The following data cover 8 point defects in crystals that contain germanium. For each crystal they give the defect formation energy, maximum shift of a host atom, outward shift of the neighbours and maximum gap near the Fermi level, calculated with PBE in GPAW 26.7.0.

| crystal | crystal structure | defect | defect formation energy (eV) | max. shift of a host atom (Å) | mean outward shift of neighbours (Å) | max. gap near the Fermi level (eV) |
|---|---|---|---|---|---|---|
| SiGe3S8 | C2 | S vacancy (site 1 of 4), cell of 23 atoms | 1.26 | 0.575 | -0.350 | 1.045 |
| Si4Ge | C2/m | Ge-on-Si antisite (site 1 of 4), cell of 30 atoms | 0.00 | 0.045 | 0.044 | 0.699 |
| Si2Ge | I-4m2 | Ge-on-Si antisite (next to 4 Si), cell of 30 atoms | -0.02 | 0.045 | 0.045 | 0.584 |
| SiGe2 | P3m1 | Si-on-Ge antisite (site 3 of 8), cell of 36 atoms | 0.07 | 0.048 | -0.044 | 0.468 |
| Si3Ge | R3m | Si vacancy (next to 3 Ge and 1 Si), cell of 27 atoms | 2.83 | 0.320 | -0.244 | 0.383 |
| Si13Ge3 | R3m | Si vacancy (site 3 of 5), cell of 31 atoms | 2.84 | 0.876 | 0.212 | 0.321 |
| SiGe4 | C2/m | Si-on-Ge antisite (site 4 of 4), cell of 30 atoms | -0.03 | 0.046 | -0.045 | 0.311 |
| SiGe | Pmma | Ge-on-Si antisite, cell of 32 atoms | 0.04 | 0.045 | 0.044 | 0.280 |

Across the table, the defect formation energy is highest for the Si vacancy in Si13Ge3 and lowest for the Si-on-Ge antisite in SiGe4. The two values are 2.84 eV and -0.03 eV. Where the maximum shift of a host atom is larger, the defect formation energy is usually higher as well. One exception concerns the Si-on-Ge antisite in SiGe4 and the Ge-on-Si antisite in Si4Ge. Of the two, the Si-on-Ge antisite in SiGe4 has the larger maximum shift of a host atom, at 0.046 Å compared with 0.045 Å. Its defect formation energy of -0.03 eV is nevertheless lower than the 0.00 eV found for the Ge-on-Si antisite in Si4Ge.

Defects here are uncharged. The pure elements serve as the reservoir for atoms added or removed.